# Calculated surface energy relative to the bulk and H2, ionisation energy, electron affinity and minimum direct gap of films that contain silicon

We calculated the surface energy relative to the bulk and H2, ionisation energy, electron affinity and minimum direct gap of 9 films that contain silicon with r2SCAN, using GPAW, and the results are given below.

```
crystal,crystal structure,film,surface energy against bulk and H2 (J/m²),ionisation energy (eV),electron affinity (eV),minimum direct gap (eV)
Si5Sn(010),Imm2,"11.9 Å, H-capped",0.2,4.39,3.6,0.82
Si2Ge3Sn(010),Imm2,"12.1 Å, H-capped",0.3,4.27,3.4,0.83
Si3GeSn2(100),Imm2,"8.2 Å, H-capped",0.2,4.54,3.7,0.84
SiGe(110),zinc blende,"11.8 Å, H-capped",0.2,4.58,3.4,1.21
SiGe4(100),C2/m,"11.5 Å, H-capped",0.5,4.70,3.4,1.43
SiGe2(001),C2/c,"6.5 Å, H-capped",0.2,4.84,3.4,1.44
Si3Sn(100),P2/m,"5.7 Å, H-capped",0.2,4.98,3.5,1.53
SiSn(010),Imm2,"3.7 Å, H-capped",0.2,5.13,3.2,1.90
SiC(10-10),wurtzite,"13.4 Å, H-capped",0.0,5.11,2.1,3.43
```

SiC(10-10) had the largest minimum direct gap, 3.43 eV, and Si5Sn(010) the smallest, 0.82 eV. A higher ionisation energy tended to go with a larger minimum direct gap. Si5Sn(010) and Si2Ge3Sn(010) went against this. Si5Sn(010) had the higher ionisation energy, 4.39 eV against 4.27 eV, but its minimum direct gap, 0.82 eV, was smaller than the 0.83 eV of Si2Ge3Sn(010). SiSn(010) and SiC(10-10) had nearly the same ionisation energy, 5.13 eV and 5.11 eV, but clearly different minimum direct gap: 1.90 eV against 3.43 eV. Averaged over the 5 crystals that contain germanium, the minimum direct gap was 1.15 eV, compared with 1.92 eV for the others.